I've put the density of states near the Fermi level and maximum atomic spin moment of 9 films that contain phosphorus into the table below. The figures come from PBE calculations run in VASP.

```
crystal         crystal structure                    film  DOS within 0.2 eV of the Fermi level (states/eV per atom)  max. spin moment of an atom (μB)
Mn3Bi2P(10-10)                  –  11 Å, P at the surface                                                       0.50                               3.6
MnCoP(010)                   Pnma                   6.9 Å                                                       0.68                               3.3
CsMn2P2(101)               I4/mmm                  11.1 Å                                                       0.56                               3.0
BaMn2P2(101)               I4/mmm                  10.9 Å                                                       0.70                               2.9
NaMnP(100)                 P4/nmm                   5.6 Å                                                       0.55                               2.9
Cr2AsP(010)                     –   7 Å, P at the surface                                                       0.73                               2.8
MnP(001)                        –   9 Å, P at the surface                                                       0.63                               2.4
MnRuP2(010)                Pmc2_1                  18.3 Å                                                       0.60                               1.1
CaCo2P2(100)               I4/mmm                   5.8 Å                                                       0.51                               0.0
```

As far as this table goes, knowing the density of states near the Fermi level of a crystal tells you little about its maximum atomic spin moment. Mn3Bi2P(10-10) has the largest maximum atomic spin moment in the table, at 3.6 μB, and CaCo2P2(100) the smallest, at 0.0 μB.